The table lists the calculated substitution energy and change in volume per atom of 11 arsenic-doped crystals that contain selenium, obtained at the PET-OMat-S level with UPET 0.3.1.

| crystal | crystal structure | defect | substitution energy (eV) | change in volume (%) |
|---|---|---|---|---|
| Mg6SeS5 | P3m1 | As-doped, cell of 48 atoms | 2.71 | 0.2 |
| MgCdSeS | Pmm2 | As-doped, cell of 32 atoms | 2.33 | 1.3 |
| Zn2SeS | R3m | As-doped, cell of 28 atoms | 1.91 | 1.4 |
| Sn2SeS3 | Imm2 | As-doped, cell of 24 atoms | 1.44 | 1.2 |
| Zn5HgSe3S3 | P3m1 | As-doped, cell of 36 atoms | 1.43 | 0.9 |
| Pb4Se3S | R-3m | As-doped, cell of 32 atoms | 1.43 | −0.6 |
| Pb4TeSeS2 | R3m | As-doped, cell of 32 atoms | 1.42 | −0.5 |
| NbCu3Se4 | P-43m | As-doped, cell of 32 atoms | 1.35 | −0.1 |
| Pb2TeSe | P-1 | As-doped, cell of 32 atoms | 1.33 | −0.3 |
| Cd2TeSe | P-4m2 | As-doped, −2.4% biaxial strain in the (001) plane, cell of 32 atoms | 1.06 | −0.8 |
| PtSe | P4_2/mmc | As-doped, cell of 32 atoms | 0.36 | 0.0 |

Among these crystals, As-doped Mg6SeS5 had the highest substitution energy, at 2.71 eV, and As-doped PtSe the lowest, at 0.36 eV. Broadly, the crystals with the larger changes in volume per atom were also those with the higher substitution energies. Not every pair followed this tendency. As-doped PtSe had the larger change in volume per atom (0.0 % against −0.6 % for As-doped Pb4Se3S), yet its substitution energy was lower: 0.36 eV against 1.43 eV. Averaged over the 7 crystals that contain sulfur, the substitution energy came to 1.81 eV. For the others it was 1.03 eV. All defects were treated as neutral. Their energies assumed that atoms were exchanged with the pure elements.